Crystals that contain manganese compared by maximum atomic spin moments

We calculated the maximum atomic spin moments of 10 crystals that contain manganese with PBE, using CP2K, and collected the results in the table below. The mean atomic mass column is derived from the formula alone and is not part of the computed results.

```
crystal              max. spin moment of an atom (μB)  mean atomic mass (u)
MnO2 (P4_2nm)                                    2.70                    29
Mn2O3 (Ia-3)                                     4.03                    32
Ti2NbMn3P6 (P-31m)                               2.93                    45
Mn2AsP (Pmc2_1)                                  1.92                    54
Mn3Co3SbAsP (P-6)                                3.38                    63
MnInNi2 (Heusler)                                3.93                    72
MnFe2CoPd2 (P2/m)                                3.83                    73
CaMn2Sb2 (P-3m1)                                 4.41                    79
Mn3CdTe4 (R3m)                                   4.99                    98
MnFeNi2PdPt3 (Amm2)                              4.18                   115
```

For the maximum atomic spin moment, the range runs from 1.92 μB for Mn2AsP up to 4.99 μB for Mn3CdTe4. Broadly speaking, the crystals whose maximum atomic spin moment is larger are also the ones whose mean atomic mass is higher. The trend does not hold for Mn2O3 and Mn3Co3SbAsP. The maximum atomic spin moment is 4.03 μB for Mn2O3 and 3.38 μB for Mn3Co3SbAsP, while the mean atomic mass is 32 u for Mn2O3, which is lower than the 63 u of Mn3Co3SbAsP.